Calculated effective hole mass and band gap of crystals of space group P4/mmm

The following 10 crystals of space group P4/mmm are listed with their effective hole mass and band gap, as calculated with r2SCAN+rVV10 in the program VASP. The crystal structures had been relaxed with r2SCAN before these calculations. The mean atomic mass in the table is not a result of the calculations but follows directly from the chemical formula. These calculations say nothing about whether each crystal can be made, and some of the crystals exist only on paper.

```
crystal,hole mass (mₑ),mean atomic mass (u),band gap (eV)
Hf3SnPb2O9,0.50,80.84,2.534
Sr2ScTaO6,1.46,49.71,1.715
TiSnPb2O6,0.51,67.70,2.179
La2ScAlO6,0.77,44.58,3.388
Ba3TiSn2O9,1.81,56.08,2.076
Zr3SnPb2O9,0.50,63.38,2.500
CsSnI2Br,0.05,117.06,0.434
HfTiPb2O6,0.46,73.68,2.015
LaLuAl2O6,0.87,46.38,3.709
Ti3SnPb2O9,0.47,54.71,1.586
```

The effective hole mass ranges from 0.05 mₑ for CsSnI2Br to 1.81 mₑ for Ba3TiSn2O9. On the whole, the crystals whose mean atomic mass is higher are those whose effective hole mass is smaller. The trend does not hold everywhere. Compared with Ti3SnPb2O9, TiSnPb2O6 has a higher mean atomic mass (67.70 u against 54.71 u), but its effective hole mass is larger (0.51 mₑ against 0.47 mₑ). Taking the 5 crystals that contain lead as a group, their mean effective hole mass is 0.49 mₑ. The remaining crystals average 0.99 mₑ.